**Crystals of three elements: band gap and effective electron mass**

We calculated the band gap and effective electron mass for 9 crystals of three elements, using GFN1-xTB in tblite, and collected the results in the table that follows. All crystal structures had been relaxed with PBEsol before these calculations were run.

| crystal | structure | band gap (eV) | electron mass (mₑ) |
|---|---|---|---|
| ZrSi4C5 | P3m1 | 1.0 | 3.798 |
| HfSi6C7 | R3m | 1.4 | 3.556 |
| TiSi3C4 | P3m1 | 0.7 | 1.144 |
| Si4PbC5 | P3m1 | 1.9 | 0.976 |
| Si4GeC5 | P3m1 | 2.5 | 0.827 |
| Si4SnC5 | P3m1 | 2.0 | 0.775 |
| Si5GeN8 | Pm | 4.9 | 0.697 |
| Ag5BrCl4 | C2/m | 1.7 | 0.609 |
| Si6GeC7 | R3m | 2.2 | 0.520 |

Si5GeN8 comes out with the largest band gap in the table, 4.9 eV, while TiSi3C4 has the smallest, 0.7 eV. On the whole, the larger the effective electron mass, the smaller the band gap, as a rule rather than without fail. An exception is Si4GeC5: its effective electron mass is larger than that of Ag5BrCl4 (0.827 mₑ against 0.609 mₑ), yet its band gap is larger (2.5 eV against 1.7 eV). Another exception shows up when you put Si5GeN8 next to Si6GeC7. The effective electron mass of Si5GeN8 is larger, 0.697 mₑ to 0.520 mₑ, while its band gap is larger, 4.9 eV to 2.2 eV. The series Si4GeC5 2.5 eV, Si4SnC5 2.0 eV, Si4PbC5 1.9 eV swaps a single element for the next one down its group, and the band gap goes down each time.